Using VASP, we computed the Debye temperature, longitudinal speed of sound, minimum direct gap and Young's modulus of 13 crystals of three elements at the PBEsol level. The results are listed in the table.

```json
[
  {"crystal": "MgZrN2 (R-3m)", "elastic Debye temperature (K)": 733, "longitudinal speed of sound (km/s)": 8.3, "minimum direct gap (eV)": 2.011, "Young's modulus (GPa)": 320},
  {"crystal": "LaLuO3 (P6_3/mmc)", "elastic Debye temperature (K)": 374, "longitudinal speed of sound (km/s)": 5.4, "minimum direct gap (eV)": 3.175, "Young's modulus (GPa)": 158},
  {"crystal": "Al2CdTe4 (P-42m)", "elastic Debye temperature (K)": 189, "longitudinal speed of sound (km/s)": 3.3, "minimum direct gap (eV)": 1.516, "Young's modulus (GPa)": 42},
  {"crystal": "Al2InN3 (Immm)", "elastic Debye temperature (K)": 761, "longitudinal speed of sound (km/s)": 8.4, "minimum direct gap (eV)": 2.490, "Young's modulus (GPa)": 358},
  {"crystal": "KAg2Cl3 (Immm)", "elastic Debye temperature (K)": 142, "longitudinal speed of sound (km/s)": 3.2, "minimum direct gap (eV)": 1.503, "Young's modulus (GPa)": 18},
  {"crystal": "Ga3InN4 (Cm)", "elastic Debye temperature (K)": 531, "longitudinal speed of sound (km/s)": 6.7, "minimum direct gap (eV)": 0.986, "Young's modulus (GPa)": 224},
  {"crystal": "Al2CO (P-4m2)", "elastic Debye temperature (K)": 813, "longitudinal speed of sound (km/s)": 9.5, "minimum direct gap (eV)": 1.247, "Young's modulus (GPa)": 231},
  {"crystal": "Li7BiO6 (R3)", "elastic Debye temperature (K)": 535, "longitudinal speed of sound (km/s)": 6.0, "minimum direct gap (eV)": 2.264, "Young's modulus (GPa)": 128},
  {"crystal": "LaYCl6 (P-6)", "elastic Debye temperature (K)": 266, "longitudinal speed of sound (km/s)": 4.2, "minimum direct gap (eV)": 4.037, "Young's modulus (GPa)": 52},
  {"crystal": "SnPb3Te4 (Cmmm)", "elastic Debye temperature (K)": 195, "longitudinal speed of sound (km/s)": 3.2, "minimum direct gap (eV)": 0.260, "Young's modulus (GPa)": 70},
  {"crystal": "NaAsSe2 (R3m)", "elastic Debye temperature (K)": 260, "longitudinal speed of sound (km/s)": 4.0, "minimum direct gap (eV)": 1.233, "Young's modulus (GPa)": 59},
  {"crystal": "Mg4Se3S (Pm-3m)", "elastic Debye temperature (K)": 424, "longitudinal speed of sound (km/s)": 5.8, "minimum direct gap (eV)": 1.888, "Young's modulus (GPa)": 114},
  {"crystal": "CaTa2O6 (P-31m)", "elastic Debye temperature (K)": 387, "longitudinal speed of sound (km/s)": 5.1, "minimum direct gap (eV)": 4.174, "Young's modulus (GPa)": 136}
]
```

The minimum direct gap ranges from 0.260 eV for SnPb3Te4 to 4.174 eV for CaTa2O6. We find no evident connection between the minimum direct gap and the Debye temperature for this set of crystals.